For 8 sheets that contain indium, I calculated the energy above the bulk, mean nearest-neighbour distance and layer spacing with PET-OMat-S+D3(BJ) in UPET. The results are in the table below.

```
crystal         form  energy above the bulk (J/m²)  mean nearest-neighbour distance (Å)  layer spacing (Å)
Ga5InSe4S2  2 layers                         0.308                                2.425               7.95
Ga5InSe6    2 layers                         0.305                                2.484               8.01
InS         4 layers                         0.319                                2.536               8.02
GaIn2Se3    2 layers                         0.317                                2.583               8.20
InTe        2 layers                         0.313                                2.823               8.74
YInSe2S     3 layers                         0.371                                2.708               9.24
InSbTe2Se   3 layers                         0.505                                2.910               9.55
In6TeSe4S   2 layers                         0.534                                2.682              13.34
```

The energy above the bulk ranges from 0.305 J/m² for Ga5InSe6 to 0.534 J/m² for In6TeSe4S. There is a general tendency for the energy above the bulk to be higher where the layer spacing is larger. An exception can be seen in InTe, whose layer spacing (8.74 Å) is larger than that of InS (8.02 Å), while its energy above the bulk (0.313 J/m²) is lower than that of InS (0.319 J/m²). Taking separately the 3 crystals that contain tellurium, I find a mean energy above the bulk of 0.451 J/m², compared with 0.324 J/m² for the other crystals.